Below you will find 6 crystals of three elements. Their volume per atom and formation energy were computed with PET-OMat-S in UPET.

| crystal | structure | volume per atom (Å³) | formation energy (eV/atom) |
|---|---|---|---|
| NbWMo2 | Cmmm | 16.4 | −0.05 |
| Si5Ge3Pb4 | P3m1 | 28.1 | 0.34 |
| Co2RhRu | C2/m | 12.5 | 0.14 |
| B5Sb2P3 | R3m | 14.3 | 0.06 |
| Hg5Se3S2 | I-4m2 | 29.3 | −0.16 |
| CrCuS2 | P-3m1 | 15.2 | −0.45 |

We do not see any clear link between volume per atom and formation energy for these crystals.